Computed surface energy and mean nearest-neighbour distance, films with (11-20) faces that contain chlorine

Below are 8 films with (11-20) faces that contain chlorine with their surface energy and mean nearest-neighbour distance, all calculated with SevenNet-l3i5 using SevenNet.

| crystal | crystal structure | film | surface energy (J/m²) | mean nearest-neighbour distance (Å) |
|---|---|---|---|---|
| Cs2PtI3Cl3(11-20) | R3m | 8.0 Å | 0.03 | 2.736 |
| Mg2AsCl(11-20) | R3m | 6.5 Å | 0.29 | 2.552 |
| La2CCl(11-20) | R-3m | 7.6 Å | 0.37 | 2.548 |
| Cd2PCl(11-20) | R3m | 6.5 Å | 0.24 | 2.481 |
| PbClF(11-20) | P6_3/mmc | 4.3 Å | 0.15 | 2.476 |
| Mg2PCl(11-20) | P3m1 | 7.9 Å | 0.52 | 2.460 |
| CaClF(11-20) | P6_3/mmc | 3.9 Å | 0.29 | 2.398 |
| CuCl(11-20) | wurtzite | 3.7 Å | 0.01 | 2.237 |

At 0.52 J/m², the surface energy of Mg2PCl(11-20) is the highest. At 0.01 J/m², that of CuCl(11-20) is the lowest. Across this table, surface energy and mean nearest-neighbour distance vary without a clear connection.